### Computed minimum direct gaps across crystals that contain magnesium

This table summarizes minimum direct gaps of 14 crystals that contain magnesium, as computed at the HSE06@PBE level with GPAW 26.7.0. Crystal structures were relaxed beforehand with r2SCAN. The mean atomic mass is not a calculated result but follows from the formula.

| crystal | minimum direct gap (eV) | mean atomic mass (u) |
|---|---|---|
| Mg3ZnTe4 (Cmmm) | 0.900 | 81.1 |
| MgCdSn2O4 (Pm) | 1.994 | 54.8 |
| Y2Mg3Sb4 (P-43m) | 2.071 | 82.0 |
| Mg3Zn2Cd3Se8 (Pm) | 2.122 | 73.3 |
| SrMg2As2 (P-3m1) | 2.287 | 57.2 |
| Mg2ZnCdO4 (Pm) | 2.737 | 36.3 |
| CaMg2ZnCd2O6 (Cm) | 2.780 | 39.6 |
| Mg4Te3Se (I-42m) | 3.030 | 69.9 |
| Mg2CdWO6 (Imm2) | 3.444 | 44.1 |
| BaMgTe2O7 (Ama2) | 3.826 | 48.1 |
| MgS (wurtzite) | 4.491 | 28.2 |
| MgGeO3 (Pnma) | 4.824 | 29.0 |
| MgO (wurtzite) | 5.150 | 20.2 |
| Mg4ZrSnO8 (P2/m) | 5.333 | 31.1 |

Among all entries, Mg4ZrSnO8 has the largest minimum direct gap at 5.333 eV, while Mg3ZnTe4 has the smallest at 0.900 eV. Where the mean atomic mass is higher, the minimum direct gap is usually smaller. For BaMgTe2O7 and Mg2ZnCdO4, the trend is reversed: 48.1 u against 36.3 u in mean atomic mass, but 3.826 eV against 2.737 eV in minimum direct gap, so the minimum direct gap of BaMgTe2O7 is larger. Likewise, Mg3Zn2Cd3Se8 shows a higher mean atomic mass than MgCdSn2O4 (73.3 u versus 54.8 u), while its minimum direct gap (2.122 eV) is larger than that of MgCdSn2O4 (1.994 eV). Crystals that contain zinc (4 in total) have a mean minimum direct gap of 2.135 eV, against 3.645 eV for the others.